Computed change in volume per atom, distance to the site's neighbours, substitution energy and gap between filled and empty levels for a set of arsenic-doped crystals that contain antimony

We compute the change in volume per atom, distance to the site's neighbours, substitution energy and gap between filled and empty levels of 8 arsenic-doped crystals that contain antimony with r2SCAN, using the unnamed code, and collect the results in the table below.

| crystal | crystal structure | defect | change in volume (%) | mean distance to neighbours (Å) | substitution energy (eV) | gap between filled and empty levels (eV) |
|---|---|---|---|---|---|---|
| Ag3SbS3 | R3c | As-doped, cell of 42 atoms | −0.8 | 2.2885 | 0.3 | 1.2 |
| Al3Ga4Sb7 | Cm | As-doped, cell of 42 atoms | −1.2 | 2.5068 | −0.6 | 1.0 |
| InCdSbTe | R3m | As-doped, cell of 28 atoms | −1.5 | 2.6623 | −0.2 | 0.4 |
| Ga4SnSb2Se | I-42m | As-doped, cell of 40 atoms | −1.2 | 2.4861 | −0.4 | 0.3 |
| Sb4Te4SeS | P1 | As-doped, cell of 30 atoms | −2.6 | 2.7485 | 0.6 | 0.0 |
| Bi5Sb3 | R3m | As-doped, cell of 32 atoms | −0.7 | 2.8220 | 0.1 | 0.0 |
| Ga4SnSb2Te | I-42m | As-doped, cell of 32 atoms | −2.0 | 2.5041 | 0.3 | 0.0 |
| GeSnSb2Te5 | Cm | As-doped, cell of 36 atoms | −0.9 | 2.8389 | 0.9 | 0.0 |

As-doped Al3Ga4Sb7 and As-doped Ga4SnSb2Te show that a similar distance to the site's neighbours (2.5068 Å, 2.5041 Å) does not imply a similar gap between filled and empty levels (1.0 eV, 0.0 eV). A larger distance to the site's neighbours mostly goes with a smaller gap between filled and empty levels in this set. The trend does not hold for As-doped Al3Ga4Sb7 and As-doped Ga4SnSb2Se. Although the distance to the site's neighbours of As-doped Al3Ga4Sb7 is larger (2.5068 Å against 2.4861 Å), its gap between filled and empty levels is larger (1.0 eV against 0.3 eV). Averaged over the 4 crystals that contain tellurium, the gap between filled and empty levels is 0.1 eV. The other crystals give a mean of 0.6 eV.